### Outward shift of the neighbours and maximum shift of a host atom across point defects in crystals that contain tungsten

The rows hold 15 point defects in crystals that contain tungsten. Their outward shift of the neighbours and maximum shift of a host atom are calculated values, obtained with PET-MAD-S 1.6 in UPET.

```json
[
  {"crystal": "RbW2O6", "crystal structure": "Fm-3m", "defect": "W vacancy, cell of 35 atoms", "mean outward shift of neighbours (Å)": 0.14, "max. shift of a host atom (Å)": 0.2},
  {"crystal": "W3MoN4", "crystal structure": "Cm", "defect": "W vacancy (site 2 of 3), cell of 23 atoms", "mean outward shift of neighbours (Å)": 0.09, "max. shift of a host atom (Å)": 0.1},
  {"crystal": "TaW3N4", "crystal structure": "Amm2", "defect": "W vacancy (site 1 of 3), cell of 23 atoms", "mean outward shift of neighbours (Å)": 0.09, "max. shift of a host atom (Å)": 0.1},
  {"crystal": "Ta3WN4", "crystal structure": "P-6m2", "defect": "Ta vacancy (site 1 of 2), cell of 31 atoms", "mean outward shift of neighbours (Å)": 0.08, "max. shift of a host atom (Å)": 0.1},
  {"crystal": "HfWN2", "crystal structure": "P-6", "defect": "Hf vacancy (6-fold site), cell of 35 atoms", "mean outward shift of neighbours (Å)": 0.06, "max. shift of a host atom (Å)": 0.2},
  {"crystal": "TiWSiGe", "crystal structure": "Pmm2", "defect": "Ge-on-W antisite, cell of 32 atoms", "mean outward shift of neighbours (Å)": 0.02, "max. shift of a host atom (Å)": 0.1},
  {"crystal": "TaW2MoN4", "crystal structure": "P3m1", "defect": "Mo-on-W antisite (site 1 of 2), cell of 32 atoms", "mean outward shift of neighbours (Å)": 0.01, "max. shift of a host atom (Å)": 0.0},
  {"crystal": "Ta3W2", "crystal structure": "Fmmm", "defect": "Ta-on-W antisite, cell of 35 atoms", "mean outward shift of neighbours (Å)": 0.01, "max. shift of a host atom (Å)": 0.0},
  {"crystal": "WSeS", "crystal structure": "–", "defect": "Se-on-S antisite, sheet, cell of 36 atoms", "mean outward shift of neighbours (Å)": 0.01, "max. shift of a host atom (Å)": 0.1},
  {"crystal": "NbW2CN2", "crystal structure": "P-6m2", "defect": "N vacancy, cell of 23 atoms", "mean outward shift of neighbours (Å)": 0.01, "max. shift of a host atom (Å)": 0.0},
  {"crystal": "WSi2", "crystal structure": "I4/mmm", "defect": "W vacancy, +1% biaxial strain in the (001) plane, cell of 26 atoms", "mean outward shift of neighbours (Å)": 0.00, "max. shift of a host atom (Å)": 0.0},
  {"crystal": "TaWMo2Si8", "crystal structure": "Pmmm", "defect": "Si vacancy (next to 4 Mo, 5 Si and 1 Ta), cell of 23 atoms", "mean outward shift of neighbours (Å)": -0.01, "max. shift of a host atom (Å)": 0.2},
  {"crystal": "Ru6WMo", "crystal structure": "Amm2", "defect": "Ru-on-W antisite, −4.5% biaxial strain in the (11-20) plane, cell of 32 atoms", "mean outward shift of neighbours (Å)": -0.01, "max. shift of a host atom (Å)": 0.0},
  {"crystal": "W3Mo2Si10", "crystal structure": "C2/m", "defect": "Si vacancy (next to 1 Mo, 5 Si and 4 W), cell of 29 atoms", "mean outward shift of neighbours (Å)": -0.04, "max. shift of a host atom (Å)": 0.2},
  {"crystal": "TiWSi2", "crystal structure": "Imm2", "defect": "W vacancy, cell of 31 atoms", "mean outward shift of neighbours (Å)": -0.07, "max. shift of a host atom (Å)": 0.2}
]
```

In this table the outward shift of the neighbours neither rises nor falls with the maximum shift of a host atom in any clear way. At the top for outward shift of the neighbours stands the W vacancy in RbW2O6, with 0.14 Å. At the bottom stands the W vacancy in TiWSi2, with −0.07 Å.